**Volume per atom and formation energy for crystals of space group R3**

I calculated the volume per atom and formation energy of 9 crystals of space group R3 with PBE+U, using VASP, and put the results in the table below.

```
crystal	volume per atom (Å³)	formation energy (eV/atom)
Fe2SnBiO6	12.65	-1.722
ZnNiSn2O6	11.73	-1.824
Mn3AlB6O15	11.64	-2.636
LiYCo6O8	11.09	-1.610
Fe2NiMoO6	11.07	-1.636
Cr3AlB6O15	10.95	-2.755
VNi2SbO6	10.83	-1.825
FeCo2MoO6	10.72	-1.576
Cr4Co3CuO12	10.12	-1.661
```

- I get the largest volume per atom for Fe2SnBiO6, 12.65 Å³, and the smallest volume per atom for Cr4Co3CuO12, 10.12 Å³.
- The formation energy tells you little about the volume per atom in this table. I don't see a consistent pattern.
- Averaged over the 3 crystals that contain cobalt, the volume per atom is 10.64 Å³. For the rest it is 11.48 Å³.